## Calculated values: density of states near the Fermi level and mean nearest-neighbour distance of crystals of two elements

For 14 crystals of two elements, the table gives the density of states near the Fermi level and mean nearest-neighbour distance as calculated with HSE06 in the unnamed plane-wave code. Mean atomic masses are taken from the formulas, not from the calculations.

```
crystal     structure  DOS within 0.2 eV of the Fermi level (states/eV per atom)  mean atomic mass (u)  mean nearest-neighbour distance (Å)
AlHg2          I4/mmm                                                        0.3                142.72                               3.0028
Ti2N           rutile                                                        0.3                 36.58                               2.0556
AgPt3          I4/mmm                                                        0.9                173.28                               2.7822
Zn2Si    antifluorite                                                        0.2                 52.95                               2.5583
Re3Sn           Pm-3n                                                        0.9                169.34                               2.5865
Fe7Ni2          P-31m                                                        0.3                 56.48                               2.5011
AgAu             Pmmn                                                        0.2                152.42                               2.8984
TiCu3           Fm-3m                                                        0.7                 59.63                               2.5596
Cu2Ag          I4/mmm                                                        0.2                 78.32                               2.6108
GaPd        CsCl type                                                        0.3                 88.07                               2.6727
TaRu             Cmmm                                                        0.6                141.01                               2.6910
VGe             P2_13                                                        0.3                 61.79                               2.4246
LaO2           I4/mmm                                                        0.3                 56.97                               2.1302
Mo3Sn           Pm-3n                                                        0.5                101.64                               2.6079
```

The crystals with a higher mean atomic mass mostly also have a larger mean nearest-neighbour distance. Compared with GaPd, Re3Sn has the higher mean atomic mass (169.34 u against 88.07 u), yet its mean nearest-neighbour distance is smaller, at 2.5865 Å against 2.6727 Å. The mean nearest-neighbour distance ranges from 2.0556 Å for Ti2N to 3.0028 Å for AlHg2.